The table lists the longitudinal speed of sound and band gap of 6 crystals that contain oxygen, calculated with LDA in CP2K 2026.2.

| crystal | structure | longitudinal speed of sound (km/s) | band gap (eV) |
|---|---|---|---|
| Cu2O | Pn-3m | 4.7 | 0.550 |
| ZrSnO4 | P2_1/c | 7.4 | 3.008 |
| Ca4Bi2O | I4/mmm | 4.2 | 0.653 |
| Y2VAsO8 | I-4m2 | 6.9 | 3.406 |
| Ca4As2O | I4/mmm | 6.0 | 1.020 |
| SiCO4 | F-43m | 11.2 | 6.746 |

Of all entries, SiCO4 has the highest longitudinal speed of sound (11.2 km/s) and Ca4Bi2O the lowest (4.2 km/s). Across the table, the band gap tends to be larger in crystals whose longitudinal speed of sound is higher. Compare Cu2O and Ca4Bi2O: the longitudinal speed of sound is 4.7 km/s for Cu2O and 4.2 km/s for Ca4Bi2O, while the band gap is 0.550 eV and 0.653 eV. So the crystal with the higher longitudinal speed of sound here has the smaller band gap. LDA usually underestimates band gaps compared with measurement.